Minimum direct gap, formation energy, mean nearest-neighbour distance and effective hole mass of crystals that contain gold

The table lists minimum direct gap, formation energy, mean nearest-neighbour distance and effective hole mass for 10 crystals that contain gold. All values were calculated with PBE in the unnamed plane-wave code.

```
crystal           minimum direct gap (eV)  formation energy (eV/atom)  mean nearest-neighbour distance (Å)  hole mass (mₑ)
InAuS3 (C2/c)                         0.7                      -0.220                                2.424             1.9
CsCuAuI3 (Ama2)                       1.1                      -0.651                                2.928             1.7
GaAuS3 (C2/c)                         0.5                      -0.189                                2.386             0.8
Au2BiSbS4 (Cc)                        1.6                      -0.201                                2.395             0.7
LiAuTe (Fddd)                         1.7                      -0.520                                2.696             0.6
NaAu7O4 (C2/m)                        0.6                      -0.145                                2.066             0.4
TlAu7O4 (C2/m)                        0.7                      -0.030                                2.104             0.4
ScAuO2 (R-3m)                         2.0                      -2.213                                2.078             0.4
CsAu3AsCl (P3m1)                      0.8                      -0.394                                2.664             0.3
CsAu (CsCl type)                      1.8                      -0.326                                3.786             0.2
```

As a rule, the entries with a larger minimum direct gap are those with a lower formation energy. The trend does not hold for CsAu and CsCuAuI3. Although the minimum direct gap of CsAu is larger (1.8 eV versus 1.1 eV), its formation energy is higher (-0.326 eV/atom versus -0.651 eV/atom). Minimum direct gap ranges from 0.5 eV for GaAuS3 up to 2.0 eV for ScAuO2.